Results for point defects in crystals that contain germanium: defect formation energy and density of states near the Fermi level

For 19 point defects in crystals that contain germanium, I calculated the defect formation energy and density of states near the Fermi level with PBE as implemented in VASP. The results are collected in the following table.

| crystal | crystal structure | defect | defect formation energy (eV) | DOS within 0.4 eV of the Fermi level (states/eV per atom) |
|---|---|---|---|---|
| Ti5Ge3 | P6_3/mcm | H interstitial, cell of 33 atoms | -0.467 | 0.810 |
| Ti2SiGe | P2/m | Si vacancy, cell of 23 atoms | 2.014 | 0.758 |
| Ti3TaSi2Ge2 | Pmmm | Ti vacancy (site 1 of 3), cell of 31 atoms | 1.595 | 0.633 |
| Hf2Ge | I4/mcm | Hf-on-Ge antisite, −2% biaxial strain in the (001) plane, cell of 24 atoms | 4.745 | 0.600 |
| Zr3Ag4Ge2 | P-62m | Ag vacancy (9-fold site), cell of 26 atoms | 0.075 | 0.491 |
| LaAlGe | I4_1md | Ge vacancy, cell of 29 atoms | 2.050 | 0.413 |
| Ge4SnC | P3m1 | C vacancy, cell of 23 atoms | -2.452 | 0.314 |
| Pt4SiGe | Cmmm | Si-on-Ge antisite, cell of 24 atoms | -1.021 | 0.278 |
| SiGeSn2 | R3m | Sn vacancy (next to 1 Si and 3 Sn), cell of 27 atoms | 0.417 | 0.270 |
| Si2GeSnC2 | P3m1 | C vacancy (next to 1 Si), cell of 23 atoms | 0.659 | 0.247 |
| ZnGeAsP | R3m | Zn interstitial, cell of 29 atoms | 0.650 | 0.245 |
| Si2Ge3Sn | P3m1 | Si vacancy (site 2 of 2), cell of 23 atoms | 2.046 | 0.234 |
| Si2GeSn | R3m | Ge vacancy, cell of 27 atoms | 0.985 | 0.219 |
| Si6GeSnC6 | R3m | C vacancy (site 5 of 6), cell of 41 atoms | 3.112 | 0.194 |
| SiGe4C | P3m1 | C vacancy, cell of 23 atoms | -1.114 | 0.191 |
| Si8GeC3 | Cm | C vacancy (site 2 of 3), cell of 35 atoms | 0.945 | 0.180 |
| W2Si3Ge | Amm2 | Ge-on-Si antisite (next to 3 Ge, 2 Si and 5 W), cell of 36 atoms | 0.698 | 0.179 |
| Si6Ge5C | P3m1 | C interstitial, cell of 37 atoms | 3.487 | 0.124 |
| Si4GeC3 | Amm2 | Si vacancy (next to 3 C), cell of 31 atoms | -0.542 | 0.095 |

The defect formation energy and the density of states near the Fermi level do not appear to be related in any clear way here. A similar defect formation energy does not imply a similar density of states near the Fermi level, as the Si vacancy in Ti2SiGe and the Ge vacancy in LaAlGe show: their defect formation energies are 2.014 eV and 2.050 eV, their densities of states near the Fermi level 0.758 states/eV per atom and 0.413 states/eV per atom.

The mean density of states near the Fermi level is 0.734 states/eV per atom among the 3 crystals that contain titanium and 0.267 states/eV per atom among the others. The lowest density of states near the Fermi level in this set is that of the Si vacancy in Si4GeC3 (0.095 states/eV per atom), and the highest is that of the H interstitial in Ti5Ge3 (0.810 states/eV per atom). Each defect is neutral. Atoms added or removed are exchanged with the pure elements, and the energies are given on that basis.